Crystals that contain silver and their calculated shortest interatomic distance and band gap

Listed below are the shortest interatomic distance and band gap of 13 crystals that contain silver, as calculated using PBEsol and the unnamed code. The mean atomic mass was obtained from the formula and not from the calculations.

```
crystal        structure  shortest distance (Å)  mean atomic mass (u)  band gap (eV)
AgF2              P2_1/c                   2.07                 48.62           0.00
FeAgO2              R-3m                   2.04                 48.93           1.07
Rb2ScAgCl6         Fm-3m                   2.47                 53.65           3.11
CrAgS2               R3m                   2.35                 56.00           0.49
Rb2InAgCl6         Fm-3m                   2.52                 60.63           0.77
AgCl           rock salt                   2.72                 71.66           0.72
ScAg           CsCl type                   2.93                 76.41           0.00
Ag2O               Pn-3m                   2.04                 77.25           0.00
ZnAg           CsCl type                   2.70                 86.62           0.00
InAgSe2     chalcopyrite                   2.61                 95.16           0.08
Cs2AgBiBr6         Fm-3m                   2.75                106.21           1.10
AgI             wurtzite                   2.79                117.39           1.23
AgI            rock salt                   2.99                117.39           0.38
```

No clear relation between the shortest interatomic distance and the band gap is apparent in these data. Separating the 3 crystals that contain chlorine from the others gives mean values of the band gap of 1.53 eV and 0.43 eV, respectively.